Computed density, maximum atomic spin moment, band gap and volume per atom for a set of crystals of space group Pnma

This memo collects calculated density, maximum atomic spin moment, band gap and volume per atom for 17 crystals of space group Pnma. The calculations were run with PBEsol in VASP.

| crystal | density (g/cm³) | max. spin moment of an atom (μB) | band gap (eV) | volume per atom (Å³) |
|---|---|---|---|---|
| MnHO2 | 4.2 | 3.675 | 0.0 | 8.6 |
| LaMnO3 | 6.9 | 3.437 | 0.0 | 11.7 |
| MnIrSi | 11.3 | 3.216 | 0.0 | 13.5 |
| NdGaO3 | 7.6 | 2.831 | 0.4 | 11.4 |
| YCrO3 | 5.8 | 2.728 | 1.0 | 10.7 |
| MnCo2B | 8.2 | 2.644 | 0.0 | 9.3 |
| MnNiSi | 6.8 | 2.601 | 0.0 | 11.5 |
| FeCo2B | 8.4 | 2.265 | 0.0 | 9.2 |
| MnCoN | 8.1 | 2.234 | 0.0 | 8.7 |
| Fe3C | 8.3 | 1.828 | 0.0 | 9.0 |
| Fe2NiB | 8.1 | 1.823 | 0.0 | 9.3 |
| MnB | 6.8 | 1.816 | 0.0 | 8.1 |
| SrRuO3 | 6.6 | 1.301 | 0.0 | 11.9 |
| Co3C | 9.0 | 0.987 | 0.0 | 8.7 |
| Co2B | 8.4 | 0.914 | 0.0 | 8.5 |
| CeSi | 6.3 | 0.440 | 0.0 | 22.3 |
| NaTi2O4 | 4.2 | 0.423 | 0.0 | 10.4 |

Averaged over the 6 crystals that contain oxygen, the density is 5.9 g/cm³, compared with 8.2 g/cm³ for the rest. Knowing the band gap of a crystal in this table says little about its density.